Minimum direct gap, volume per atom and lattice parameter c across crystals with the rutile structure

Below you'll find minimum direct gap, volume per atom and lattice parameter c for 6 crystals with the rutile structure. These are calculated values. I used VASP 6.6.1 with PBE+U. I didn't calculate the mean atomic mass. It's taken from the formula of each crystal.

| crystal | minimum direct gap (eV) | volume per atom (Å³) | c (Å) | mean atomic mass (u) |
|---|---|---|---|---|
| MgF2 | 6.9 | 11.3 | 3.08 | 21 |
| CaF2 | 6.8 | 16.3 | 3.58 | 26 |
| ZnF2 | 4.6 | 11.6 | 3.11 | 34 |
| MnF2 | 3.7 | 13.6 | 3.34 | 31 |
| CoF2 | 3.4 | 12.0 | 3.20 | 32 |
| CdF2 | 2.9 | 16.1 | 3.57 | 50 |

CdF2 has the smallest minimum direct gap here, 2.9 eV. At the other end is MgF2, with 6.9 eV. Crystals with a higher mean atomic mass mostly have a smaller minimum direct gap. It's a tendency, not a rule. It doesn't hold for every pair. ZnF2 has a mean atomic mass of 34 u and MnF2 one of 31 u. Still, the minimum direct gap of ZnF2 (4.6 eV) is larger than that of MnF2 (3.7 eV).